We report the calculated volume per atom and density of states near the Fermi level of 10 crystals of space group I4/mmm. All values come from MS2 runs in VASP.

```
crystal   volume per atom (Å³)  DOS within 0.2 eV of the Fermi level (states/eV per atom)
ThRu2Sn2                21.084                                                       0.46
CaLi2                   27.261                                                       0.74
ThRu2Ge2                17.890                                                       0.45
ThRu2Si2                16.891                                                       0.47
AlAu2                   16.038                                                       0.24
MoGe2                   14.790                                                       0.16
SrPd2Ge2                19.690                                                       0.54
SrPd2As2                19.582                                                       0.38
As2SeO2                 13.970                                                       0.05
ThRu2Pb2                22.157                                                       0.49
```

Crystals with a higher density of states near the Fermi level tend to have a larger volume per atom as well. Compared with SrPd2As2, ThRu2Si2 has a higher density of states near the Fermi level, 0.47 states/eV per atom against 0.38 states/eV per atom, and nevertheless a smaller volume per atom, 16.891 Å³ against 19.582 Å³. Going down the group for the varied element, the density of states near the Fermi level changes direction along the way (ThRu2Si2 0.47 states/eV per atom, ThRu2Ge2 0.45 states/eV per atom, ThRu2Sn2 0.46 states/eV per atom, ThRu2Pb2 0.49 states/eV per atom).